**The work function, density of states near the Fermi level and mean nearest-neighbour distance of films that contain nickel**

Here we have 13 films that contain nickel. For each one the table gives the work function, density of states near the Fermi level and mean nearest-neighbour distance. These are calculated values, from PBE runs in VASP.

```
crystal         crystal structure                    film  work function (eV)  DOS within 0.2 eV of the Fermi level (states/eV per atom)  mean nearest-neighbour distance (Å)
LaNi2As2(100)              P4/nmm                   6.4 Å               3.894                                                        0.7                                2.503
ZnNi(110)                       –  8 Å, Zn at the surface               4.480                                                        0.5                                2.489
ScNiSi(010)                  Pnma                   6.0 Å               4.176                                                        0.7                                2.466
NiPtSiGe(100)                P2_1                   4.9 Å               4.670                                                        0.4                                2.394
FeNi(10-10)                  R-3m                   3.6 Å               4.523                                                        1.2                                2.408
Zr2NiPt(001)                    –  8 Å, Pt at the surface               4.193                                                        0.9                                2.678
Mn2NiAu(110)               P4/mmm                   6.3 Å               4.454                                                        0.6                                2.562
CoNiAs2(11-20)              P-3m1                   7.2 Å               4.951                                                        0.6                                2.325
NiPd(001)                    Pmmn                   5.4 Å               4.685                                                        1.8                                2.516
Ni3Sn(100)                   Pmmn                   4.3 Å               4.630                                                        1.6                                2.524
NiAs(11-20)                     –  7 Å, Ni at the surface               4.893                                                        0.6                                2.358
Ni2Pd(10-10)            CdI2 type                   6.9 Å               4.826                                                        1.7                                2.452
TiNiSi(100)                  Pnma                   9.2 Å               4.699                                                        0.7                                2.380
```

Start with the extremes. CoNiAs2(11-20) has the largest work function in the table, at 4.951 eV. LaNi2As2(100) has the smallest, at 3.894 eV. A rough rule holds in this set. A larger work function tends to come with a smaller mean nearest-neighbour distance. Treat it as a tendency only. Not every pair follows the trend. For Ni3Sn(100) the work function is 4.630 eV and the mean nearest-neighbour distance is 2.524 Å. For ScNiSi(010) they are 4.176 eV and 2.466 Å. So Ni3Sn(100) has the larger work function, but its mean nearest-neighbour distance is larger.